The density of states near the Fermi level and substitution energy of point defects in crystals that contain selenium

For 9 point defects in crystals that contain selenium, the density of states near the Fermi level and substitution energy were calculated with PBEsol using VASP, and the results are given in the following table.

```
crystal,crystal structure,defect,DOS within 0.4 eV of the Fermi level (states/eV per atom),substitution energy (eV)
FeSe3C,R-3c,"Sb-doped, cell of 30 atoms",0.59,-1.022
Ti3Se4,P6_3/m,"Te-doped, cell of 28 atoms",0.56,0.850
Ni4As3Se5,R3,"Pd-doped, cell of 24 atoms",0.53,-0.053
YSe,I4/mmm,"Cl-doped, −2.4% biaxial strain in the (001) plane, cell of 32 atoms",0.49,1.093
CuSe2,Pnnm,"Ag-doped, cell of 24 atoms",0.45,0.300
Bi2Se,I4_1/amd,"P-doped, cell of 24 atoms",0.35,1.049
InAgSe2,R-3m,"Bi-doped, cell of 52 atoms",0.33,1.338
Cd3Se2S,P-3m1,"Sb-doped, cell of 24 atoms",0.26,1.915
Cd2SnTeSe2,P3m1,"P-doped, cell of 24 atoms",0.20,1.054
```

Of the crystals in the table, Sb-doped FeSe3C had the highest density of states near the Fermi level, at 0.59 states/eV per atom, and P-doped Cd2SnTeSe2 the lowest, at 0.20 states/eV per atom. The table showed a tendency for the density of states near the Fermi level to be lower in crystals where the substitution energy was higher. Compared with P-doped Bi2Se, Cl-doped YSe had a higher substitution energy, 1.093 eV against 1.049 eV, and yet a higher density of states near the Fermi level, 0.49 states/eV per atom against 0.35 states/eV per atom, contrary to the tendency.

The defects carried no charge, and their energies were taken relative to the pure elements with which atoms were exchanged.